The volume per atom and band gap in the following table were computed in SIESTA 5.4.2 with PBE+D3(BJ), for 10 crystals that contain selenium. The mean atomic mass is given by the formula alone, so it is not a calculated result.

```
crystal      structure  mean atomic mass (u)  volume per atom (Å³)  band gap (eV)
ZnHgSeS           P3m1                 94.25                24.882           0.43
Hg2TeSe          P-4m2                151.94                32.301           0.00
Al3In3Se4S2         Cm                 67.12                25.687           1.07
SnSe2        CdI2 type                 92.22                26.284           0.29
MgCu2Se2         P-4m2                 61.87                19.340           0.00
Ga4TeSe2S         P3m1                 74.56                25.395           0.40
ZnHgTeSe          P3m1                118.14                29.259           0.00
Hg8Te6SeS         Amm2                155.08                32.148           0.00
HgPbTeSe          P3m1                153.59                38.158           0.38
MgZnCd2Se4        Imm2                 78.80                26.996           1.15
```

The volume per atom ranges from 19.340 Å³ for MgCu2Se2 to 38.158 Å³ for HgPbTeSe. Crystals with a higher mean atomic mass mostly have a larger volume per atom as well. Compare ZnHgSeS and Al3In3Se4S2: the mean atomic mass is higher for ZnHgSeS (94.25 u, against 67.12 u), but the volume per atom is smaller (24.882 Å³, against 25.687 Å³). Taking the 5 crystals that contain tellurium on their own, their volume per atom averages 31.452 Å³, against 24.638 Å³ for the rest.

The band gaps here come from PBE+D3(BJ), and those are usually smaller than measured ones. One limitation is that calculations of this kind can't tell whether all these crystals can be made. Some of them have only been described on paper.